# Computed maximum gap near the Fermi level and maximum atomic spin moment of point defects in crystals that contain silicon

For each of 8 point defects in crystals that contain silicon, the maximum gap near the Fermi level and maximum atomic spin moment were calculated with PBE in CP2K 2026.2 and entered in the table below.

```
crystal,crystal structure,defect,max. gap near the Fermi level (eV),max. spin moment of an atom (μB)
SiO2,C2,12.5% N,4.514,0.9
CaSiSnO5,C2/c,"Al-doped, cell of 32 atoms",3.151,0.3
Si3N4,P6_3/m,"C-doped, cell of 28 atoms",2.330,0.7
Mg2SiGeN4,Pc,"N vacancy (site 3 of 4), cell of 31 atoms",1.786,0.4
Si5GeN8,Pm,"N vacancy (site 1 of 8), cell of 27 atoms",1.333,0.6
Si2GeN4,Pm,"S-doped, cell of 28 atoms",1.319,0.4
SiC,I-4m2,"Si vacancy, +1% biaxial strain in the (001) plane, cell of 31 atoms",0.373,0.5
TiPtSi,half-Heusler,12.5% Mn,0.285,3.9
```

As far as this table goes, the maximum atomic spin moment does not follow the maximum gap near the Fermi level in any clear way.